# Tabulated lattice parameter b, lattice parameter a and density of crystals of space group Pmmn that contain carbon

For 6 crystals of space group Pmmn that contain carbon, the lattice parameter b, lattice parameter a and density were calculated with PBEsol in GPAW 26.7.0. The results are given in the following table.

```
crystal,b (Å),a (Å),density (g/cm³)
ScTaC2,4.4890,3.1774,9.078
Ti2CN,4.2491,3.0068,5.250
HfNb3C4,5.2693,3.1390,9.318
ZrTiC2,4.5111,3.1739,5.968
ZrNbC2,4.5547,3.2083,7.347
ZrHfC2,4.6404,3.2816,9.761
```

The data indicate that lattice parameter b and density tend to increase together. A larger lattice parameter b is mostly accompanied by a higher density. This does not hold for HfNb3C4 and ZrHfC2. The lattice parameter b is 5.2693 Å for HfNb3C4 and 4.6404 Å for ZrHfC2, whereas the density is 9.318 g/cm³ for HfNb3C4 and 9.761 g/cm³ for ZrHfC2, so that the density of HfNb3C4 is lower. ScTaC2 and ZrTiC2 have almost equal lattice parameters b, 4.4890 Å and 4.5111 Å. Their densities, however, are clearly different: 9.078 g/cm³ and 5.968 g/cm³.